# Minimum direct gaps of crystals of space group Pmm2: calculated values

Calculations with HSE06 in the unnamed plane-wave code gave the minimum direct gaps for 11 crystals of space group Pmm2, which are tabulated below. Prior to these calculations, the structures were relaxed with PBE. The mean atomic mass was not a result of the calculations but followed from the chemical formula.

```
crystal	minimum direct gap (eV)	mean atomic mass (u)
Ba2NbGaO6	2.83	53.33
Ba2VGaO6	2.87	49.13
TiSnPb2O6	3.08	67.70
KLaSn2O6	3.21	51.14
ZrSnPb2O6	3.46	72.03
ZrTiPb2O6	3.68	64.95
Zr2HfSnO8	3.90	50.64
SrHf2PbO6	4.65	74.78
Si3SnO8	5.01	27.58
KLaZr2O6	5.19	45.64
BaSrHf2O6	5.47	67.79
```

The largest minimum direct gap in the table was found for BaSrHf2O6, at 5.47 eV, and the smallest for Ba2NbGaO6, at 2.83 eV. The mean atomic mass and the minimum direct gap did not follow each other in any evident way. The 3 crystals that contain hafnium had a mean minimum direct gap of 4.67 eV, compared with 3.67 eV for the others. The minimum direct gap of TiSnPb2O6 (3.08 eV) and that of BaSrHf2O6 (5.47 eV) differed clearly, although their mean atomic mass was nearly the same, at 67.70 u and 67.79 u.